# Computed density and elastic constant C12 of crystals that contain zinc

This memo covers 6 crystals that contain zinc. For each one the table gives density and elastic constant C12, as calculated with MACE-MPA-0 in MACE.

| crystal | structure | density (g/cm³) | C12 (GPa) |
|---|---|---|---|
| ZnBe3Se2S2 | P3m1 | 3.7 | 53.5 |
| ZnAl5O8 | F-43m | 4.1 | 164.9 |
| Sc4ZnCdO8 | R3m | 4.4 | 100.7 |
| MgTiZnSnO6 | R3 | 5.2 | 103.2 |
| ZnHg2S3 | P3m1 | 6.3 | 37.7 |
| Zn2Co6BN | P4/mmm | 7.9 | 120.7 |

There is no obvious pattern connecting elastic constant C12 with density in the table. For density, the range runs from 3.7 g/cm³ for ZnBe3Se2S2 up to 7.9 g/cm³ for Zn2Co6BN.